This table gives calculated transverse speed of sound, estimated Vickers hardness and formation energy for 6 crystals of space group P3m1. All values come from SevenNet-0+D3(BJ) calculations that we run in SevenNet.

| crystal | transverse speed of sound (km/s) | estimated Vickers hardness (GPa) | formation energy (eV/atom) |
|---|---|---|---|
| AlGa3In2Sb6 | 1.61 | 2 | -0.0614 |
| AlGa3Sb2As2 | 1.93 | 3 | -0.2029 |
| AlGa2InSbAs3 | 1.90 | 3 | -0.2197 |
| Al3SbAs2 | 2.38 | 3 | -0.2952 |
| AlGa3In2P6 | 2.54 | 4 | -0.3282 |
| AlGa3In2N6 | 3.49 | 11 | -0.4951 |

- At -0.0614 eV/atom, the formation energy of AlGa3In2Sb6 is the highest formation energy in the table. The lowest formation energy belongs to AlGa3In2N6, with -0.4951 eV/atom.
- As a rule, the table shows a lower transverse speed of sound for crystals whose formation energy is higher.
- The trend breaks for AlGa3Sb2As2 and AlGa2InSbAs3. Although the formation energy of AlGa3Sb2As2 is higher (-0.2029 eV/atom, compared with -0.2197 eV/atom for AlGa2InSbAs3), the transverse speed of sound of AlGa3Sb2As2 is higher (1.93 km/s, compared with 1.90 km/s).